This table gives calculated minimum direct gaps of 8 crystals that contain sulfur. The calculations were done with HSE06+D3(BJ) in VASP. The calculations start from structures that had already been relaxed with LDA. The mean atomic mass needs no calculation, since it follows from each formula.

```
crystal              minimum direct gap (eV)  mean atomic mass (u)
Cd2Hg2Te2SeS (Pmm2)                    0.654                   124
Mg2Hg2Te2SeS (Pmm2)                    1.331                   102
Cd2TeS (P3m1)                          0.984                    96
Cd8SeS7 (P3m1)                         1.877                    75
Zn2TeS (P3m1)                          1.338                    73
Ca2TeS (P-6m2)                         3.599                    60
Mg2TeS (P3m1)                          2.459                    52
ZnS (R3m)                              3.672                    49
```

A higher mean atomic mass tends to come with a smaller minimum direct gap. Mg2Hg2Te2SeS and Cd2TeS go against this. Mg2Hg2Te2SeS has the higher mean atomic mass (102 u against 96 u), yet its minimum direct gap, 1.331 eV, is larger than that of Cd2TeS, 0.984 eV. At 3.672 eV, the minimum direct gap of ZnS is the largest in the table. At 0.654 eV, that of Cd2Hg2Te2SeS is the smallest. Splitting the table by whether the crystals contain cadmium gives a mean minimum direct gap of 1.172 eV for those 3 and 2.480 eV for the others.